## Volume per atom and formation energy computed for a set of crystals of space group I4_1/amd

The table lists 6 crystals of space group I4_1/amd with their volume per atom and formation energy. We calculated these values with TPSS, using VASP.

| crystal | volume per atom (Å³) | formation energy (eV/atom) |
|---|---|---|
| LiYO2 | 12.740 | -2.99 |
| LiGaO2 | 8.799 | -2.03 |
| CaCrO4 | 14.094 | -2.31 |
| CaMoO4 | 15.316 | -2.50 |
| LiInO2 | 10.992 | -1.78 |
| LiAlO2 | 7.867 | -2.80 |

The formation energy spans from -2.99 eV/atom for LiYO2 to -1.78 eV/atom for LiInO2. In this set, the formation energy does not follow the volume per atom in any clear way.